The following table gives calculated values for the density of states near the Fermi level and substitution energy of 9 point defects in crystals that contain nickel. All values come from r2SCAN calculations performed in VASP 6.6.1.

| crystal | crystal structure | defect | DOS within 0.4 eV of the Fermi level (states/eV per atom) | substitution energy (eV) |
|---|---|---|---|---|
| ThNi | Pnma | Mn-doped, cell of 32 atoms | 0.84 | 1.6 |
| CoNiSi2 | Pmc2_1 | Sn-doped, cell of 32 atoms | 0.30 | 1.6 |
| Ni2MoSi3 | R3m | Sb-doped, cell of 24 atoms | 0.48 | 1.5 |
| Ni9Sn2Sb | P4/mmm | Au-doped, cell of 48 atoms | 0.59 | 0.9 |
| MgNi2Sb | Heusler | Pb-doped, cell of 32 atoms | 0.44 | 0.8 |
| NiSi | Pmmn | Ge-doped, cell of 32 atoms | 0.27 | 0.7 |
| SrNi2Ge | P6_3/mmc | Cu-doped, cell of 32 atoms | 0.56 | 0.2 |
| InNi3 | Cu3Au type | Au-doped, cell of 32 atoms | 0.77 | 0.1 |
| KNi2Se2 | I4/mmm | Mn-doped, cell of 25 atoms | 0.67 | -1.6 |

Knowing the density of states near the Fermi level of a crystal in the table gives little indication of its substitution energy. For the 3 crystals that contain silicon, the substitution energy averages 1.3 eV. The other crystals have a mean value of 0.3 eV.

Only neutral defects are treated, and the energies assume that atoms are exchanged with the pure elements.